## Band gaps for crystals that contain oxygen

For 8 crystals that contain oxygen we ran vdW-DF-cx calculations in VASP. The table shows the resulting band gaps. All structures used here were first relaxed with PBEsol. Unlike the other columns, the mean atomic mass is taken from the formula and not from the calculations.

| crystal | band gap (eV) | mean atomic mass (u) |
|---|---|---|
| CsCNO (Pnma) | 4.7 | 43.7 |
| ZrHfO4 (I4_1/a) | 4.3 | 55.6 |
| NaLiTa2O6 (R32) | 3.0 | 48.8 |
| Zr2SiPbO8 (I-4m2) | 2.2 | 45.5 |
| HfTiO4 (R-3m) | 1.5 | 48.4 |
| LiNb2AgO6 (R32) | 1.3 | 39.7 |
| Ge3SnO8 (Immm) | 1.3 | 38.7 |
| SrYCoO4 (Cmcm) | 0.0 | 42.8 |

- CsCNO comes out on top in band gap, at 4.7 eV, while SrYCoO4 sits at the bottom with 0.0 eV.
- Crystals with a larger band gap tend to have a higher mean atomic mass as well, though not in every case.
- The tendency does not hold for CsCNO and NaLiTa2O6. The band gap of CsCNO is 4.7 eV and that of NaLiTa2O6 is 3.0 eV, but the mean atomic mass of CsCNO (43.7 u) is lower than that of NaLiTa2O6 (48.8 u).